## Calculated density, Drude plasma energy and c-axis phonon-limited resistivity at 300 K for crystals that contain palladium

The following table gives calculated density, Drude plasma energy and c-axis phonon-limited resistivity at 300 K for 16 crystals that contain palladium. The calculations used r2SCAN and were carried out with the unnamed plane-wave code.

| crystal | density (g/cm³) | Drude plasma energy (eV) | c-axis phonon-limited resistivity at 300 K (μΩ cm) |
|---|---|---|---|
| AuPd (P4/mmm) | 15.6 | 6.558 | 2.86 |
| CuPd2 (I4/mmm) | 11.1 | 6.317 | 5.87 |
| In4AuPd (P4/mmm) | 9.3 | 7.576 | 7.22 |
| In2Pd (P4/mmm) | 8.7 | 7.013 | 8.79 |
| LiPd (WC type) | 6.9 | 6.266 | 9.58 |
| PdPt2 (I4/mmm) | 18.2 | 7.656 | 10.89 |
| Ni2Pd2SiGe (P4mm) | 9.2 | 3.559 | 11.10 |
| SrCuPdGe2 (I-4m2) | 7.0 | 5.504 | 17.42 |
| PdRu (P4/nmm) | 12.1 | 7.263 | 18.05 |
| Ti2Pd (I4/mmm) | 7.0 | 4.568 | 19.98 |
| PdTe2 (CdI2 type) | 8.0 | 5.287 | 26.72 |
| Nb2Pd (P4/nmm) | 9.5 | 4.928 | 32.52 |
| V3Pd2 (I4/mmm) | 8.7 | 4.546 | 40.85 |
| Pd5Mo (P-62m) | 11.7 | 3.084 | 44.32 |
| Zr2PdSb3 (P-4m2) | 8.0 | 3.853 | 249.33 |
| CoPdO2 (R-3m) | 8.0 | 3.775 | 961.21 |

Values of the Drude plasma energy lie between 3.084 eV, for Pd5Mo, and 7.656 eV, for PdPt2. A higher Drude plasma energy goes, for most of the crystals, with a lower c-axis phonon-limited resistivity at 300 K. The tendency does not hold for Nb2Pd and Ni2Pd2SiGe. Although the Drude plasma energy of Nb2Pd is higher (4.928 eV compared with 3.559 eV), its c-axis phonon-limited resistivity at 300 K, 32.52 μΩ cm, is higher than that of Ni2Pd2SiGe, 11.10 μΩ cm.